## Band gap and maximum atomic spin moment of selected sheets that contain chromium

The table lists the band gap and maximum atomic spin moment of 8 sheets that contain chromium, calculated at the LDA level with FLEUR. All calculations were performed on structures previously relaxed at the rev-vdW-DF2 level.

<table>
<tr><th>crystal</th><th>form</th><th>band gap (eV)</th><th>max. spin moment of an atom (μB)</th></tr>
<tr><td>CrPCl</td><td>single layer</td><td>0.589</td><td>2.125</td></tr>
<tr><td>CrPI</td><td>parallel, P over a hollow</td><td>0.000</td><td>2.158</td></tr>
<tr><td>HfCrTe2S2</td><td>2 layers</td><td>0.000</td><td>2.394</td></tr>
<tr><td>CrTe2</td><td>3 layers</td><td>0.000</td><td>2.533</td></tr>
<tr><td>CrCl3</td><td>2 layers</td><td>1.431</td><td>2.717</td></tr>
<tr><td>CrBr3</td><td>single layer</td><td>1.339</td><td>2.785</td></tr>
<tr><td>Cr2TeSe2</td><td>single layer</td><td>0.000</td><td>2.833</td></tr>
<tr><td>CrSiTe3</td><td>2 layers</td><td>0.362</td><td>2.994</td></tr>
</table>

Separating the 4 crystals that contain tellurium from the rest gives mean band gap values of 0.090 eV and 0.840 eV, respectively. No consistent trend connects the band gap with the maximum atomic spin moment in the present data.